This table covers 9 crystals of space group Pmn2_1. For each it gives effective hole mass and volume per atom, as calculated with PBE using VASP 6.6.1. PBE usually gives volumes slightly larger than measured. Densities are then slightly too low.

\begin{tabular}{lrr}
\hline
crystal & hole mass (mₑ) & volume per atom (Å³) \\
\hline
Li3AsO4 & 3.0 & 10.8 \\
Li3SbO4 & 1.2 & 11.8 \\
Sc2SnPbO6 & 1.7 & 12.9 \\
Li3BiO4 & 1.1 & 12.4 \\
In2PCl & 0.5 & 26.1 \\
RuTeSe & 0.6 & 21.0 \\
TaNbSe5 & 0.7 & 37.1 \\
Li3PO4 & 3.3 & 9.9 \\
Sc2TiPbO6 & 1.7 & 12.3 \\
\hline
\end{tabular}

Most pairs of crystals follow one pattern. The one with the larger effective hole mass has the smaller volume per atom. Sc2SnPbO6 and Li3SbO4 go against this. The effective hole mass of Sc2SnPbO6 is larger, 1.7 mₑ against 1.2 mₑ. Yet its volume per atom is larger, 12.9 Å³ against 11.8 Å³. Of these crystals, Li3PO4 has the largest effective hole mass, at 3.3 mₑ. In2PCl has the smallest effective hole mass, at 0.5 mₑ.